We calculated the density of states near the Fermi level and work function of 10 films with (100) faces with r2SCAN+rVV10 in VASP. The table reports the results. A separate relaxation with r2SCAN supplied the crystal structures.

| crystal | crystal structure | film | DOS within 0.2 eV of the Fermi level (states/eV per atom) | work function (eV) |
|---|---|---|---|---|
| RuC2(100) | Pmmn | 3.8 Å | 0.79 | 4.808 |
| TiCoSiGe(100) | Pmn2_1 | 7.6 Å | 0.68 | 4.603 |
| CrP2(100) | C2/m | 3.5 Å | 0.65 | 4.801 |
| NiPtGe2(100) | Pmn2_1 | 3.6 Å | 0.46 | 5.108 |
| LaRhGe3(100) | I4mm | 8.8 Å | 0.45 | 4.175 |
| Al4CuRu(100) | I422 | 11.9 Å | 0.44 | 4.322 |
| HfSi(100) | Pnma | 6.8 Å | 0.42 | 2.861 |
| RuB2(100) | Pmmn | 5.7 Å | 0.34 | 5.119 |
| PdPtSi(100) | I-4m2 | 12.1 Å | 0.29 | 5.090 |
| BaMgSi(100) | P4/nmm | 11.5 Å | 0.19 | 2.942 |

Among these crystals, RuC2(100) reaches the highest density of states near the Fermi level. The crystal with the lowest density of states near the Fermi level is BaMgSi(100). The density of states near the Fermi level does not follow the work function in any evident way.